**Computed values for crystals that contain cobalt: volume per atom and density**

The table lists the volume per atom and density of 19 crystals that contain cobalt. The values were calculated with PET-OMat-S in UPET. The mean atomic mass comes from the formula alone, not from the calculations.

| crystal | structure | volume per atom (Å³) | density (g/cm³) | mean atomic mass (u) |
|---|---|---|---|---|
| Al2CoIr | Heusler | 12.8 | 9.9 | 76.28 |
| CrCoB8 | P2/m | 7.3 | 4.5 | 19.74 |
| CrFeCoSi | F-43m | 11.3 | 7.2 | 48.71 |
| TiAl5Co | P4/mmm | 15.4 | 3.7 | 34.53 |
| CoNiCu2 | P3m1 | 11.3 | 9.0 | 61.18 |
| TiAl4CoNi2 | Pm | 14.2 | 4.9 | 41.51 |
| ScCo6Ge6 | P6/mmm | 13.2 | 8.1 | 64.18 |
| MnCo3 | C2/m | 10.9 | 8.8 | 57.93 |
| NaCoO2 | R-3m | 9.6 | 4.9 | 28.48 |
| Co3PdSi8 | C2/m | 13.6 | 5.2 | 42.32 |
| AlInCo2Cu2 | P-6m2 | 13.5 | 7.9 | 64.46 |
| CoAuAs2 | P-3m1 | 17.0 | 9.9 | 101.44 |
| Sc3CoCu2 | P-3m1 | 16.5 | 5.4 | 53.48 |
| Fe2CoPtB4 | Pm | 8.6 | 9.8 | 51.12 |
| AlGa4Co5 | P4/mmm | 11.9 | 8.4 | 60.05 |
| Co3NiRu | I4mm | 11.6 | 9.6 | 67.31 |
| Hf3Co4Ni2Si6 | Fmmm | 13.4 | 8.7 | 70.47 |
| CoNiCuIr | Pmm2 | 12.0 | 12.9 | 93.35 |
| CoNi3Si4 | R3 | 11.2 | 6.4 | 43.42 |

Crystals with a higher mean atomic mass mostly have a higher density as well. AlInCo2Cu2 goes against this tendency when set beside Fe2CoPtB4. Its mean atomic mass is higher (64.46 u against 51.12 u). Its density is lower (7.9 g/cm³ against 9.8 g/cm³). In AlInCo2Cu2, the atoms are heavier than in Fe2CoPtB4. Even so, AlInCo2Cu2 is less dense. Each of its atoms takes up 13.5 Å³, while each atom of Fe2CoPtB4 takes up 8.6 Å³. As density is mass per volume, the larger volume accounts for the difference. The density ranges from 3.7 g/cm³ for TiAl5Co to 12.9 g/cm³ for CoNiCuIr.